Band gaps for a set of crystals of space group P1

For 6 crystals of space group P1, the band gaps were calculated with mBJ. The calculations were run in VASP, and the results are collected in the table below. Each crystal structure had first been relaxed using LDA. The mean atomic mass is determined by the formula and does not depend on the calculations.

```
crystal,band gap (eV),mean atomic mass (u)
SiGe3Se4S4,2.084,57.5
ZrHfW2O10,2.819,57.0
SiGeSe2S2,2.096,53.8
Si3GeSe4S4,2.432,50.1
Si2GeN4,5.324,26.4
K2Li8TaNbO10,5.054,25.8
```

The band gap ranges from 2.084 eV for SiGe3Se4S4 to 5.324 eV for Si2GeN4. The table shows a tendency for the band gap to decrease as the mean atomic mass increases. ZrHfW2O10 and SiGeSe2S2 run against this tendency. ZrHfW2O10 has the higher mean atomic mass (57.0 u against 53.8 u), yet its band gap is larger (2.819 eV against 2.096 eV). The 3 crystals that contain sulfur have a mean band gap of 2.204 eV. For the others, the mean is 4.399 eV.